Ionisation energy and band gap for a set of films with (100) faces

In this table, 9 films with (100) faces appear with their ionisation energy and band gap. None of the numbers were measured. All were calculated with HSE06@PBE in GPAW. All structures were first relaxed with PBE, and these relaxed structures were used here.

```
crystal	crystal structure	film	ionisation energy (eV)	band gap (eV)
KNaSe(100)	Pnma	8.1 Å	4.1	2.47
SnO2(100)	rutile	7.2 Å	9.2	2.86
Mg2ZnO3(100)	C2/m	12.8 Å	6.6	4.14
ZrHfO4(100)	P2_1	15.3 Å	8.4	5.37
GaAlP2(100)	P-4m2	5.8 Å	6.0	1.18
NaBiS2(100)	Fdd2	10.2 Å	5.4	1.51
SiGe(100)	Pmma	9.9 Å, H-capped	4.9	1.69
Al2GaAsN2(100)	P2_1	5.2 Å	6.1	2.27
LiGeBO4(100)	I-4	9.1 Å	8.6	5.07
```

Of all entries, ZrHfO4(100) has the largest band gap (5.37 eV) and GaAlP2(100) the smallest (1.18 eV). On the whole, band gap follows ionisation energy: where the ionisation energy is higher, the band gap tends to be larger.

For GaAlP2(100) and KNaSe(100) the tendency is reversed: ionisation energy 6.0 eV against 4.1 eV, band gap 1.18 eV against 2.47 eV, so GaAlP2(100) has the higher ionisation energy but the smaller band gap. SnO2(100) and ZrHfO4(100) form a further exception. The ionisation energy of SnO2(100), 9.2 eV, is higher than the 8.4 eV of ZrHfO4(100), whereas the band gap of SnO2(100), 2.86 eV, is smaller than the 5.37 eV of ZrHfO4(100). Of the entries, 4 contain oxygen. Their mean band gap is 4.36 eV, while the remaining crystals average 1.82 eV.